For this report I calculated the Debye temperature and shear modulus of 15 crystals that contain lithium, using PET-OMat-S in UPET, and the results are gathered in the table below.

```
crystal              elastic Debye temperature (K)  shear modulus (GPa)
LiAg3Cl4 (P-43m)                               126                    5
Li6VBr4Cl4 (I4/mmm)                            275                   16
Li2AlGa2Ge (P1)                                296                   21
Li2CrCoO4 (C2/m)                               631                   69
NaLi2As (Heusler)                              378                   24
CaLiGa (P-6m2)                                 266                   14
Li2AlGaTe4 (I-4)                               193                   14
LiAg3Pt2H4 (C2)                                196                   18
Na4Li8Hg3Pb (Pm-3m)                            161                    8
Li2Ga2TeSe3 (Fmm2)                             228                   17
LiIn2Rh (Heusler)                              253                   31
LiMg (CsCl type)                               423                   16
Na3LiBrCl3 (R3m)                               163                    4
LiVTe2 (R-3m)                                  182                   13
Li18Si3Ge5 (P3m1)                              448                   27
```

The shear modulus ranges from 4 GPa for Na3LiBrCl3 up to 69 GPa for Li2CrCoO4. There is a general tendency for the Debye temperature to be higher where the shear modulus is higher. One exception concerns LiIn2Rh and LiMg. The shear modulus is higher for LiIn2Rh (31 GPa) than for LiMg (16 GPa), while the Debye temperature of LiIn2Rh, at 253 K, is lower than that of LiMg, at 423 K.